# Isotopically pure lattice thermal conductivity at 300 K and lattice parameter c calculated for crystals of space group P4/nmm

The isotopically pure lattice thermal conductivity at 300 K and lattice parameter c of 12 crystals of space group P4/nmm, calculated at the PBEsol level with GPAW 26.7.0, are listed in the table.

| crystal | lattice thermal conductivity at 300 K, single isotopes (W/(m K)) | c (Å) |
|---|---|---|
| CsKS | 0.72 | 8.18 |
| CsNaS | 1.35 | 7.81 |
| RbCaAs | 1.50 | 7.85 |
| RbNaS | 1.53 | 7.54 |
| NaMgAs | 2.32 | 7.13 |
| KLiTe | 2.40 | 7.65 |
| CsCdP | 2.40 | 8.57 |
| RbLiS | 2.47 | 7.19 |
| KCdP | 2.73 | 7.69 |
| KLiS | 3.44 | 6.91 |
| LiBeAs | 10.10 | 6.18 |
| LiBeP | 10.55 | 5.99 |

A broad inverse correlation between lattice parameter c and isotopically pure lattice thermal conductivity at 300 K is observed, with a larger lattice parameter c mostly going together with a lower isotopically pure lattice thermal conductivity at 300 K. One counterexample is found in KCdP, whose lattice parameter c is larger than that of NaMgAs (7.69 Å against 7.13 Å) while its isotopically pure lattice thermal conductivity at 300 K is higher (2.73 W/(m K) against 2.32 W/(m K)). A similar exception is presented by CsCdP and CsNaS. For CsCdP, a larger lattice parameter c was calculated (8.57 Å, compared with 7.81 Å for CsNaS), but the isotopically pure lattice thermal conductivity at 300 K obtained for CsCdP (2.40 W/(m K)) is higher than that of CsNaS, which amounts to 1.35 W/(m K). The isotopically pure lattice thermal conductivities at 300 K range from 0.72 W/(m K) for CsKS to 10.55 W/(m K) for LiBeP.